### Gap between filled and empty levels and maximum shift of a host atom of oxygen interstitials in crystals that contain oxygen

The table collects PBE results from VASP 6.6.1 for the gap between filled and empty levels and maximum shift of a host atom of 9 oxygen interstitials in crystals that contain oxygen.

| crystal | crystal structure | defect | gap between filled and empty levels (eV) | max. shift of a host atom (Å) |
|---|---|---|---|---|
| LaAgO2 | R-3m | O interstitial, cell of 29 atoms | 0.5 | 0.2 |
| AlInO3 | R3c | O interstitial, cell of 41 atoms | 2.1 | 0.5 |
| Li16Nb2N8O | R-3 | O interstitial, cell of 28 atoms | 2.9 | 0.6 |
| ZnWO4 | P2/c | O interstitial, cell of 25 atoms | 2.4 | 0.6 |
| SiGeO4 | Cmmm | O interstitial, cell of 25 atoms | 2.7 | 0.7 |
| ZnO | rock salt | O interstitial, cell of 33 atoms | 0.9 | 0.7 |
| MgO | wurtzite | O interstitial, cell of 37 atoms | 3.2 | 0.7 |
| Sc2TiSiO7 | Cm | O interstitial, cell of 34 atoms | 3.6 | 0.9 |
| SiO2 | Pna2_1 | O interstitial, cell of 25 atoms | 4.4 | 1.2 |

The largest maximum shift of a host atom belongs to the O interstitial in SiO2, with 1.2 Å. At the other end, the maximum shift of a host atom of the O interstitial in LaAgO2 is smallest, with 0.2 Å. The maximum shift of a host atom mostly increases along with the gap between filled and empty levels: a larger gap between filled and empty levels usually comes with a larger maximum shift of a host atom. The O interstitial in Li16Nb2N8O departs from this trend: its gap between filled and empty levels is larger than that of the O interstitial in ZnO (2.9 eV against 0.9 eV), yet its maximum shift of a host atom is smaller (0.6 Å against 0.7 Å).